## Computed formation energy, minimum direct gap and density of crystals that contain germanium

For 9 crystals that contain germanium, we calculated formation energy, minimum direct gap and density with r2SCAN+D3(BJ) as implemented in VASP, and the results are collected below.

\begin{tabular}{lrrr}
\hline
crystal & formation energy (eV/atom) & minimum direct gap (eV) & density (g/cm³) \\
\hline
Mg4SiGe (R-3m) & -0.2768 & 1.16 & 2.62 \\
GeSn3Se8 (P-3m1) & -0.3607 & 0.71 & 5.77 \\
GeSnSe3S (Pm) & -0.3124 & 0.57 & 5.37 \\
MgGeN2 (Pna2\_1) & -0.8213 & 3.35 & 4.43 \\
MgGeO3 (Pnma) & -2.3638 & 3.99 & 5.30 \\
Si3GeO8 (I-42m) & -2.5400 & 4.96 & 3.70 \\
GeSn3Se8 (P2/m) & -0.3619 & 0.57 & 5.76 \\
GeSnBi4Se8 (Cm) & -0.3786 & 0.18 & 7.02 \\
MgGeO3 (R-3) & -2.4485 & 5.02 & 5.02 \\
\hline
\end{tabular}

As a rule, crystals with a larger minimum direct gap here have a lower density, though not every pair follows it. The tendency does not hold for MgGeO3 (R-3) compared with Mg4SiGe. Although the minimum direct gap of MgGeO3 (R-3) is larger, at 5.02 eV against 1.16 eV, its density of 5.02 g/cm³ is higher than the 2.62 g/cm³ of Mg4SiGe. Among the crystals that contain selenium, 4 in number, the mean density is 5.98 g/cm³. For the other crystals it is 4.21 g/cm³.